This table lists the ionisation energy and minimum direct gap of 14 films that contain cadmium. All values were calculated with PBE in GPAW.

| crystal | crystal structure | film | ionisation energy (eV) | minimum direct gap (eV) |
|---|---|---|---|---|
| Mg2ZnCdS4(11-20) | P3m1 | 10.1 Å | 6.2 | 2.455 |
| ZnCdSeS(11-20) | P3m1 | 4.1 Å | 6.1 | 2.478 |
| ZnCd2S3(11-20) | P3m1 | 4.1 Å | 6.1 | 2.257 |
| Cd3Se2S(110) | Cmc2_1 | 4.2 Å | 6.0 | 2.190 |
| Cd2SnF6(100) | I4/mmm | 4.0 Å | 6.0 | 2.712 |
| ZnCdTeSe(11-20) | P3m1 | 4.3 Å | 5.8 | 2.358 |
| Zn2CdSe3(010) | Imm2 | 6.2 Å | 5.8 | 1.685 |
| Zn2Cd3TeSe4(010) | Cm | 4.3 Å | 5.7 | 2.024 |
| Cd3TeSe2(11-20) | P3m1 | 9.0 Å | 5.6 | 1.289 |
| SrCdGeTe4(100) | – | 13 Å, Te at the surface | 5.4 | 0.631 |
| Cd3Te2Se(010) | Imm2 | 13.8 Å | 5.4 | 1.065 |
| ZnCdHgTe3(010) | Cm | 4.6 Å | 5.2 | 1.913 |
| BaCd2Sb2(10-11) | P-3m1 | 11.2 Å | 3.8 | 0.730 |
| ZrCdSeC(11-20) | P3m1 | 6.0 Å | 3.5 | 1.095 |

As a rule, the minimum direct gap is larger where the ionisation energy is higher. This is a tendency, not a strict law. Compare SrCdGeTe4(100) with ZrCdSeC(11-20). Although SrCdGeTe4(100) has the higher ionisation energy (5.4 eV, against 3.5 eV), its minimum direct gap of 0.631 eV is smaller than the 1.095 eV of ZrCdSeC(11-20). A further exception is Mg2ZnCdS4(11-20). Its ionisation energy is higher than that of Cd2SnF6(100) (6.2 eV against 6.0 eV), but its minimum direct gap is smaller (2.455 eV against 2.712 eV). The mean minimum direct gap is 2.345 eV among the 4 crystals that contain sulfur and 1.550 eV among the others. Of the crystals listed, Cd2SnF6(100) has the largest minimum direct gap (2.712 eV) and SrCdGeTe4(100) the smallest (0.631 eV).